This entry collects calculated values of the minimum optical phonon frequency and formation energy for 10 crystals that contain oxygen. All calculations were carried out in SevenNet 0.13.0 at the SevenNet-l3i5 level.

<table>
<tr><th>crystal</th><th>min. optical phonon at Γ (cm⁻¹)</th><th>formation energy (eV/atom)</th></tr>
<tr><td>HfSn3O8 (C2/m)</td><td>99.28</td><td>-2.1031</td></tr>
<tr><td>ZrHfO4 (P-4m2)</td><td>37.39</td><td>-3.4007</td></tr>
<tr><td>HfSiO4 (P-4m2)</td><td>-105.99</td><td>-2.6267</td></tr>
<tr><td>ZnCu2O3 (P-3m1)</td><td>-177.38</td><td>-0.6711</td></tr>
<tr><td>LaSc2BiO6 (I-42m)</td><td>-179.80</td><td>-2.8561</td></tr>
<tr><td>PbTiO3 (cubic perovskite)</td><td>-187.62</td><td>-2.2857</td></tr>
<tr><td>ZrTiGe2O6 (Pmm2)</td><td>-189.75</td><td>-2.2115</td></tr>
<tr><td>NbP2O6 (Pbca)</td><td>-247.55</td><td>-1.8083</td></tr>
<tr><td>LuScAl2O6 (I-42m)</td><td>-253.06</td><td>-3.1743</td></tr>
<tr><td>TiSiPb2O6 (P4/mmm)</td><td>-282.22</td><td>-2.0675</td></tr>
</table>

For this set of crystals, knowing the minimum optical phonon frequency gives little indication of the formation energy. Although the minimum optical phonon frequency of ZnCu2O3 (-177.38 cm⁻¹) is close to that of LaSc2BiO6 (-179.80 cm⁻¹), their formation energy values, -0.6711 eV/atom and -2.8561 eV/atom, are distinctly different. The 3 crystals that contain hafnium have a mean minimum optical phonon frequency of 10.23 cm⁻¹, against -216.77 cm⁻¹ for the remaining entries. With 99.28 cm⁻¹, HfSn3O8 shows the highest minimum optical phonon frequency of the set, while TiSiPb2O6, with -282.22 cm⁻¹, shows the lowest.

Negative entries in this table of phonon frequencies represent imaginary frequencies. Where such a value appears, the structure is not stable in the form considered.